Calculated band gap and formation energy of crystals that contain silicon

The band gap and formation energy of 10 crystals that contain silicon were obtained from SCAN calculations performed with GPAW and are collected in the table.

<table>
<tr><th>crystal</th><th>structure</th><th>band gap (eV)</th><th>formation energy (eV/atom)</th></tr>
<tr><td>In2SiF6</td><td>Fm-3m</td><td>4.2</td><td>−2.686</td></tr>
<tr><td>SiC</td><td>zinc blende</td><td>1.7</td><td>−0.307</td></tr>
<tr><td>HfSiC2</td><td>R3m</td><td>1.6</td><td>−0.118</td></tr>
<tr><td>SiGe</td><td>wurtzite</td><td>0.7</td><td>0.044</td></tr>
<tr><td>Si3Sn</td><td>P-4m2</td><td>0.4</td><td>0.141</td></tr>
<tr><td>Si6SnPb</td><td>P-42m</td><td>0.0</td><td>0.204</td></tr>
<tr><td>Fe6SiGeSn</td><td>P-6</td><td>0.0</td><td>−0.061</td></tr>
<tr><td>Ru4SiPb3</td><td>R3</td><td>0.0</td><td>0.308</td></tr>
<tr><td>SiPb</td><td>zinc blende</td><td>0.0</td><td>0.387</td></tr>
<tr><td>HfSiC2</td><td>P-4m2</td><td>0.0</td><td>−0.081</td></tr>
</table>

A tendency is observed for the band gap to be smaller where the formation energy is higher. Si3Sn goes against this: its formation energy is higher than that of HfSiC2 (P-4m2) (0.141 eV/atom against −0.081 eV/atom), yet its band gap is larger (0.4 eV against 0.0 eV).